**Crystals of space group P6_3/mmc compared by elastic constant C33, maximum zone-centre phonon frequency without LO shift, shear modulus and bulk modulus**

The table lists the elastic constant C33, maximum zone-centre phonon frequency without LO shift, shear modulus and bulk modulus of 6 crystals of space group P6_3/mmc, calculated with PBE+D3(BJ) in GPAW.

| crystal | C33 (GPa) | max. phonon at Γ, no LO shift (cm⁻¹) | shear modulus (GPa) | bulk modulus (GPa) |
|---|---|---|---|---|
| MoS2 | 65.1 | 470.4 | 45.6 | 62.6 |
| WS2 | 67.5 | 439.6 | 49.6 | 66.1 |
| GaS | 39.7 | 368.7 | 21.4 | 35.2 |
| GaSe | 38.6 | 310.1 | 19.0 | 31.7 |
| WSe2 | 69.0 | 306.9 | 45.5 | 58.4 |
| GaTe | 36.2 | 286.6 | 17.4 | 27.3 |

Crystals with a higher bulk modulus mostly have a higher elastic constant C33 as well. The tendency does not hold for MoS2 and WSe2. Although MoS2 has the higher bulk modulus of the two (62.6 GPa, 58.4 GPa), its elastic constant C33 of 65.1 GPa is lower than the 69.0 GPa of WSe2.